Each row of the table is one of 6 crystals of space group P3m1, and the columns give the minimum optical phonon frequency and elastic constant C44. These values were obtained by calculation with MACE-MPA-0+D3(BJ) in MACE 0.3.16.

| crystal | min. optical phonon at Γ (cm⁻¹) | C44 (GPa) |
|---|---|---|
| In4SbAs2P | 30 | 17.7 |
| Ga4SbAs2P | 44 | 29.5 |
| Ga4Se3S | 22 | 12.6 |
| TiSn2SeS5 | 24 | 10.6 |
| Mo4SeS7 | 15 | 10.4 |
| Al4SbAs2P | 53 | 30.1 |

In this table, minimum optical phonon frequency and elastic constant C44 tend to move in the same direction, with a higher minimum optical phonon frequency in most cases pairing with a higher elastic constant C44. Not every pair follows this rule. TiSn2SeS5 has a higher minimum optical phonon frequency than Ga4Se3S (24 cm⁻¹ against 22 cm⁻¹), yet its elastic constant C44 is lower: 10.6 GPa against 12.6 GPa. If we take only the crystals that contain sulfur, there are 3 of them, and their mean elastic constant C44 is 11.2 GPa. The remaining ones come to 25.8 GPa.